## Calculated volume per atom and density for crystals that contain selenium

The following 16 crystals that contain selenium were calculated with PET-OMAD-S. The program was UPET. The table shows their volume per atom and density. The column for mean atomic mass is taken from the formula alone, not from the calculations.

```json
[
  {"crystal": "TiVW2Se8", "structure": "Cmm2", "mean atomic mass (u)": 91.52, "volume per atom (Å³)": 20.88, "density (g/cm³)": 7.28},
  {"crystal": "AlInSe3", "structure": "R3c", "mean atomic mass (u)": 75.74, "volume per atom (Å³)": 22.66, "density (g/cm³)": 5.55},
  {"crystal": "BeHg2SeS2", "structure": "I-4m2", "mean atomic mass (u)": 92.21, "volume per atom (Å³)": 21.98, "density (g/cm³)": 6.97},
  {"crystal": "KYSe2", "structure": "R-3m", "mean atomic mass (u)": 71.49, "volume per atom (Å³)": 28.09, "density (g/cm³)": 4.23},
  {"crystal": "WSeO6", "structure": "P4cc", "mean atomic mass (u)": 44.85, "volume per atom (Å³)": 12.65, "density (g/cm³)": 5.89},
  {"crystal": "Ge4Se3S", "structure": "P4/mmm", "mean atomic mass (u)": 69.94, "volume per atom (Å³)": 20.90, "density (g/cm³)": 5.56},
  {"crystal": "ZnHgSnSe3S", "structure": "P1", "mean atomic mass (u)": 93.38, "volume per atom (Å³)": 26.00, "density (g/cm³)": 5.96},
  {"crystal": "Al2Ga2Se3S3", "structure": "Cm", "mean atomic mass (u)": 52.65, "volume per atom (Å³)": 20.33, "density (g/cm³)": 4.30},
  {"crystal": "AlGaAg2Se2S2", "structure": "C2", "mean atomic mass (u)": 66.81, "volume per atom (Å³)": 22.39, "density (g/cm³)": 4.95},
  {"crystal": "AlGaSeS2", "structure": "Cm", "mean atomic mass (u)": 47.96, "volume per atom (Å³)": 19.75, "density (g/cm³)": 4.03},
  {"crystal": "Mg2ZnCd3Se5S", "structure": "P3m1", "mean atomic mass (u)": 73.18, "volume per atom (Å³)": 25.93, "density (g/cm³)": 4.69},
  {"crystal": "Sb4Te5Se", "structure": "C2/m", "mean atomic mass (u)": 120.40, "volume per atom (Å³)": 30.51, "density (g/cm³)": 6.55},
  {"crystal": "ZnSn2Se3", "structure": "P-3m1", "mean atomic mass (u)": 89.95, "volume per atom (Å³)": 23.36, "density (g/cm³)": 6.39},
  {"crystal": "SnPbSeS", "structure": "P2/m", "mean atomic mass (u)": 109.24, "volume per atom (Å³)": 26.06, "density (g/cm³)": 6.96},
  {"crystal": "Zr3HfSe8", "structure": "P-43m", "mean atomic mass (u)": 90.33, "volume per atom (Å³)": 23.30, "density (g/cm³)": 6.44},
  {"crystal": "ZnCd2Se2S", "structure": "Cm", "mean atomic mass (u)": 80.03, "volume per atom (Å³)": 24.93, "density (g/cm³)": 5.33}
]
```

Crystals with a higher mean atomic mass tend to have a higher density as well. The rule is not strict. KYSe2 is an exception. Its mean atomic mass is higher than that of WSeO6 (71.49 u against 44.85 u). Yet its density, 4.23 g/cm³, is lower than that of WSeO6, 5.89 g/cm³. KYSe2 is less dense than WSeO6 despite heavier atoms. Its volume per atom is 28.09 Å³, whereas that of WSeO6 is 12.65 Å³. The greater volume explains the lower density. Sb4Te5Se and TiVW2Se8 also run against the tendency. With 120.40 u, the mean atomic mass of Sb4Te5Se is higher than the 91.52 u of TiVW2Se8. The density of Sb4Te5Se, at 6.55 g/cm³, is lower than that of TiVW2Se8, at 7.28 g/cm³. Sb4Te5Se has the heavier atoms, yet it is the less dense of the two. The reason is the room its atoms occupy. Its volume per atom is 30.51 Å³, against 20.88 Å³ for TiVW2Se8. Density is mean atomic mass over volume per atom, so the larger volume decides the matter. A caution is in order. Calculations like these do not establish that each crystal can be made, and some exist only on paper.